For 8 crystals of space group Pmmm, the mean nearest-neighbour distance and density were calculated at the PET-MAD-S 1.6 level using UPET 0.3.1. The results are collected in the following table. The mean atomic mass is not a result of the calculations. It follows directly from the chemical formula.

```
crystal,mean nearest-neighbour distance (Å),density (g/cm³),mean atomic mass (u)
YAl2InN4,2.213,5.770,39.2
InHClF,2.088,3.574,42.6
NiCu3,2.487,9.292,62.3
HfTeHF,2.200,5.963,81.5
CsGeI2Br,3.119,4.559,107.8
Ta3As5,2.711,11.153,114.7
CsSnI2Br,3.258,4.437,117.1
CsPbI2Br,3.314,4.905,134.8
```

The mean nearest-neighbour distance is largest for CsPbI2Br and smallest for InHClF, at 3.314 Å and 2.088 Å respectively. The mean nearest-neighbour distance and the mean atomic mass tend to rise together: where the mean nearest-neighbour distance is larger, the mean atomic mass is usually higher too. Compare YAl2InN4 and InHClF: the mean nearest-neighbour distance is 2.213 Å for YAl2InN4 and 2.088 Å for InHClF, so YAl2InN4 has the larger mean nearest-neighbour distance. Its mean atomic mass, however, is lower: 39.2 u against 42.6 u.